Calculations with vdW-DF-C09 in SIESTA 5.4.2 supplied the density and lattice parameter a for the 14 crystals of space group R3m that contain antimony listed here. The mean atomic mass is included for reference. It depends only on the formula and not on any calculation.

```
crystal     density (g/cm³)  mean atomic mass (u)   a (Å)
InSbTe3                 6.6                123.88  4.2857
GaSbTe3                 6.6                114.86  4.1480
In2SbN                  6.2                 91.35  3.9261
InBSbN                  6.2                 65.35  3.6552
BSbN2                   6.1                 40.15  2.9164
AlSbTe3                 6.0                106.31  4.1315
ScGeSbTe4               6.0                107.11  4.1898
Ge2Sb2Te4S              5.9                103.47  4.1635
GaBSbN                  5.8                 54.08  3.4976
GeSb2Se4                5.8                 90.29  4.0275
Ga3InSb4                5.5                101.38  4.4287
InBSbP                  5.2                 69.59  3.9405
In8SbAs2P5              5.0                 84.06  4.2754
AlSbAsP                 4.4                 63.66  3.4872
```

Crystals with a higher mean atomic mass tend, on the whole, to have a larger lattice parameter a as well. One departure from the rule concerns GaSbTe3 and Ga3InSb4. Although GaSbTe3 has the higher mean atomic mass (114.86 u, compared with 101.38 u), its lattice parameter a of 4.1480 Å is smaller than the 4.4287 Å of Ga3InSb4. For the 4 members of the table that contain nitrogen, the mean lattice parameter a comes to 3.4988 Å. The other crystals reach a mean of 4.1078 Å.